Electron affinity, ionisation energy and surface energy of films with (11-20) faces

Here we compare 7 films with (11-20) faces. For each one the table gives the electron affinity, ionisation energy and surface energy. The values come from PBE calculations in Quantum ESPRESSO 7.5.

| crystal | crystal structure | film | electron affinity (eV) | ionisation energy (eV) | surface energy (J/m²) |
|---|---|---|---|---|---|
| CsSbF6(11-20) | R-3 | 12.2 Å | 4.427 | 9.433 | 0.1 |
| AlH3(11-20) | R-3c | 6.7 Å | 4.251 | 6.483 | 0.6 |
| GaAlP2(11-20) | P3m1 | 5.8 Å | 4.561 | 5.726 | 0.8 |
| Ga2In3As4P(11-20) | R3m | 8.4 Å | 4.020 | 4.987 | 0.5 |
| GaAlSb2(11-20) | R3m | 6.6 Å | 4.651 | 4.745 | 0.5 |
| TiHgN2(11-20) | P3m1 | 5.1 Å | 3.313 | 4.627 | 0.9 |
| La2LuYO6(11-20) | P3m1 | 7.6 Å | 1.398 | 4.182 | 0.9 |

The table shows a trend. The ionisation energy is usually lower in crystals whose surface energy is higher. An exception is GaAlP2(11-20) against GaAlSb2(11-20): GaAlP2(11-20) has the higher surface energy of the two (0.8 J/m² against 0.5 J/m²), yet its ionisation energy of 5.726 eV is higher than that of GaAlSb2(11-20) (4.745 eV).